Below are the longitudinal speed of sound and elastic constant C33 of 12 crystals of space group R-3m. Each value was computed with MACE-MPA-0 in MACE 0.3.16.

```
crystal     longitudinal speed of sound (km/s)  C33 (GPa)
LaNd                                       2.8       62.6
Sn2Se3S                                    3.4       65.1
TaCu                                       3.7      251.1
CoNiGe4                                    5.0      179.4
Ni2SeS                                     5.0      138.2
Co2Cu3                                     5.3      275.8
LaZnPO                                     5.5      203.8
TiAl3Co3W                                  5.7      312.3
Fe2Co4SiSb                                 5.8      335.2
Hf5CN4                                     5.9      438.7
NiCu5O8                                    5.9      241.4
Al4NiRhMo2                                 6.0      307.3
```

The longitudinal speed of sound is highest for Al4NiRhMo2 (6.0 km/s) and lowest for LaNd (2.8 km/s). Crystals with a higher elastic constant C33 tend to have a higher longitudinal speed of sound. Compare TiAl3Co3W (elastic constant C33 312.3 GPa, longitudinal speed of sound 5.7 km/s) with NiCu5O8 (elastic constant C33 241.4 GPa, longitudinal speed of sound 5.9 km/s). The elastic constant C33 is higher for TiAl3Co3W, but the longitudinal speed of sound is lower, contrary to the tendency. A calculated result does not establish that a crystal can be made, and some of the crystals considered here exist only on paper.